# Calculated band gaps for crystals that contain indium

Below are band gaps of 10 crystals that contain indium. They come from LDA calculations run in VASP. The geometries used here were relaxed with r2SCAN first. The formula of each crystal fixes its mean atomic mass. The calculations play no part in it.

```
crystal     structure  mean atomic mass (u)  band gap (eV)
AlInO3            R32                    38           2.54
Sc2InN3        P4/mmm                    41           0.18
Al2GaIn2P5        R3m                    51           0.99
ZnIn2S4          Ama2                    60           1.16
GaIn2P3          P3m1                    65           0.44
In4Cu4Se7S       Imm2                    81           0.00
LiIn2BiSeS       Imm2                    93           0.00
InNiPdSb       Pmn2_1                   100           0.00
GaInBiAs          R3m                   117           0.00
TaNb2In          P2/m                   120           0.00
```

The band gap and the mean atomic mass tend to move in opposite directions. One exception involves ZnIn2S4 and Sc2InN3. Of the two, ZnIn2S4 has the larger band gap, 1.16 eV to 0.18 eV. Its mean atomic mass, at 60 u, is higher than the 41 u of Sc2InN3. The band gaps here come from LDA. They are usually smaller than measured values.